### Computed values of minimum direct gaps for crystals of space group P3m1 that contain carbon

This table holds calculated minimum direct gaps for 12 crystals of space group P3m1 that contain carbon. I ran the calculations in VASP at the G0W0@PBE level. All calculations start from structures that I relaxed earlier with PBE. The column with the mean atomic mass is taken from the formula, not from the calculations.

| crystal | mean atomic mass (u) | minimum direct gap (eV) |
|---|---|---|
| ZrCdSeC | 73.65 | 1.487 |
| SiGePb2C4 | 70.39 | 0.811 |
| Si2PbC3 | 49.90 | 1.905 |
| SiSnC2 | 42.70 | 2.577 |
| Si3PbC4 | 42.44 | 1.837 |
| HfTiSi2C4 | 41.32 | 1.548 |
| Si3Sn2C5 | 38.17 | 2.667 |
| Si3SnC4 | 31.38 | 3.375 |
| TiC | 29.94 | 0.753 |
| Si3Ge2C5 | 28.96 | 4.116 |
| ZrSi5C6 | 25.31 | 1.449 |
| TiSi5C6 | 21.70 | 2.142 |

- I see no clear relation between the minimum direct gap and the mean atomic mass in this table.
- In this table the largest minimum direct gap belongs to Si3Ge2C5, with 4.116 eV, and the smallest minimum direct gap to TiC, with 0.753 eV.
- I split the table into the 3 crystals that contain tin and the others. The mean minimum direct gap is 2.873 eV for the first group and 1.783 eV for the second.